### Table: substitution energy and change in volume per atom of point defects in crystals that contain zinc

This table holds the calculated substitution energy and change in volume per atom of 12 point defects in crystals that contain zinc. The calculations were done in SIESTA 5.4.2 at the PBE level.

| crystal | crystal structure | defect | substitution energy (eV) | change in volume (%) |
|---|---|---|---|---|
| LiZn3SbO6 | R-3c | Cd-doped, cell of 44 atoms | 3.2 | 2.80 |
| ZnCdSeS | P3m1 | As-doped, cell of 32 atoms | 2.5 | 0.72 |
| ZnGa2S4 | I-4 | Si-doped, cell of 35 atoms | 2.1 | 0.72 |
| LiZnN | half-Heusler | Mg-doped, cell of 48 atoms | 1.2 | 2.63 |
| ZrZn2 | cubic Laves | Mo-doped, cell of 24 atoms | 0.7 | -2.01 |
| Zn3CdSeS3 | P3m1 | Al-doped, +3% biaxial strain in the (0001) plane, cell of 32 atoms | 0.7 | 0.70 |
| ZnTe | zinc blende | Cl-doped, cell of 32 atoms | 0.6 | 0.15 |
| ZnCd3Se4 | P-43m | Ga-doped, cell of 32 atoms | 0.6 | 1.48 |
| HfZnCu2S4 | I-4 | Ag-doped, cell of 32 atoms | 0.3 | 1.74 |
| Zn2Sn3O8 | P6_3mc | In-doped, cell of 26 atoms | 0.1 | 4.45 |
| Zn3P2S8 | P-4n2 | Li-doped, cell of 26 atoms | 0.0 | 0.80 |
| InGaZnO4 | R3m | F-doped, cell of 28 atoms | -0.3 | 2.28 |

The change in volume per atom is largest for In-doped Zn2Sn3O8 (4.45 %) and smallest for Mo-doped ZrZn2 (-2.01 %). In this table, the substitution energy and the change in volume per atom show no clear relation. Among the entries, 3 crystals contain oxygen. Their change in volume per atom averages 3.18 %, and that of the other crystals 0.77 %. All defects here are neutral. Their energies refer to atoms exchanged with the pure elements.